Listed are 6 crystals that contain gold together with their mean nearest-neighbour distance and density. The numbers come from calculations with r2SCAN+SOC, run in the unnamed code. Unlike the other columns, the mean atomic mass comes from the formula alone and needs no calculation.

```
crystal	structure	mean nearest-neighbour distance (Å)	density (g/cm³)	mean atomic mass (u)
AuSn	rock salt	2.83	11.474	158
AlInAu6	P4/mmm	2.86	15.737	165
ZnAu	P4/nmm	2.64	13.563	131
CuAuPd4Sn2	Pmmm	2.78	11.872	115
AlAu	P4/nmm	2.56	11.186	112
InAu	P4/nmm	2.77	12.032	156
```

Crystals with a higher mean atomic mass tend to have a larger mean nearest-neighbour distance as well, though the trend has exceptions. Compare ZnAu with CuAuPd4Sn2. The mean atomic mass is 131 u for ZnAu and 115 u for CuAuPd4Sn2, so ZnAu has the higher mean atomic mass. Even so, its mean nearest-neighbour distance is smaller: 2.64 Å against 2.78 Å. The mean nearest-neighbour distance spans a range from 2.56 Å for AlAu up to 2.86 Å for AlInAu6, which mark the smallest and largest values in the set.